## Computed Young's modulus, transverse speed of sound and Poisson's ratio for crystals that contain magnesium

For 11 crystals that contain magnesium, the Young's modulus, transverse speed of sound and Poisson's ratio were calculated with PET-OMAD-S using UPET 0.3.1. The results are tabulated below.

| crystal | Young's modulus (GPa) | transverse speed of sound (km/s) | Poisson's ratio |
|---|---|---|---|
| Mg2HfB6 (R-3m) | 365 | 5.3 | 0.1688 |
| Mg3ScB8 (P6/mmm) | 322 | 6.8 | 0.1698 |
| CaMg7Ge4 (P-43m) | 79 | 3.2 | 0.2175 |
| SrMg2Sb2 (P-3m1) | 62 | 2.4 | 0.2286 |
| MgZn3Si4N8 (P1) | 281 | 5.0 | 0.2569 |
| Ba3MgS4 (Pm-3m) | 68 | 2.6 | 0.2664 |
| MgSiS3 (R-3) | 113 | 4.0 | 0.2781 |
| Mg2AlAgSe4 (I-42m) | 44 | 2.0 | 0.3594 |
| NaMg2AlTe4 (I-42m) | 25 | 1.6 | 0.3652 |
| Mg3CdHgSe4S (Pm) | 37 | 1.7 | 0.3754 |
| Mg3Se2S (Imm2) | 36 | 2.1 | 0.3784 |

- The transverse speed of sound was highest for Mg3ScB8 (6.8 km/s) and lowest for NaMg2AlTe4 (1.6 km/s).
- In most cases, a crystal with a higher Young's modulus also showed a higher transverse speed of sound.
- Against this tendency, the transverse speed of sound of Mg2HfB6 (5.3 km/s) was lower than that of Mg3ScB8 (6.8 km/s), even though Mg2HfB6 had the higher Young's modulus (365 GPa against 322 GPa).
- Averaged over the 3 crystals that contain selenium, the transverse speed of sound was 1.9 km/s, against 3.9 km/s for the rest.